In this experiment 21 crystals that contain indium were calculated with mBJ in VASP, and their band gaps are set out below. Structural relaxation preceded these calculations and was done with PBEsol. Only the mean atomic mass is not a computed value. It is given by the formula of each crystal.

```
crystal      structure  band gap (eV)  mean atomic mass (u)
Al2GaInO6           Pm           4.37                  33.5
ScAlInN3          Imm2           2.91                  38.1
LiInSn2O6         Pmm2           2.81                  45.5
AlInP2           P-4m2           2.38                  50.9
VInCd2O6          C2/m           2.24                  48.7
AlInS3            C2/m           2.15                  47.6
Al5InN6           P3m1           2.12                  27.8
InAlN2          Pmn2_1           2.04                  42.5
In2BN3          Cmc2_1           1.85                  47.1
Ga2InN3          I-4m2           1.78                  49.4
ScAlInN3          I4mm           1.65                  38.1
GaInN2          Pmc2_1           1.64                  53.1
GaIn2N3          P-3m1           1.55                  56.9
GaIn5N6             Cm           1.04                  60.7
AlInCu2O4        P-3m1           0.98                  41.6
ScInSeO2          P2/m           0.59                  54.1
In3SbAsP          Imm2           0.52                  95.4
KInH2Se2            Pm           0.36                  52.3
InB2SbN2            Cm           0.35                  47.7
In2Sb2Te5Se         Cm           0.00                 119.0
In3Ag5Se4           Cm           0.00                 100.0
```

The 4 crystals that contain selenium have a mean band gap of 0.24 eV, the remainder one of 1.90 eV. Sorting the table by band gap shows the mean atomic mass decreasing for the most part. An exception is AlInP2: its band gap is larger than that of AlInCu2O4 (2.38 eV against 0.98 eV), yet its mean atomic mass is higher (50.9 u against 41.6 u). VInCd2O6 and ScAlInN3 (I4mm) likewise depart from the tendency. With 2.24 eV against 1.65 eV, VInCd2O6 has the larger band gap, but its mean atomic mass (48.7 u) is higher than that of ScAlInN3 (I4mm) (38.1 u).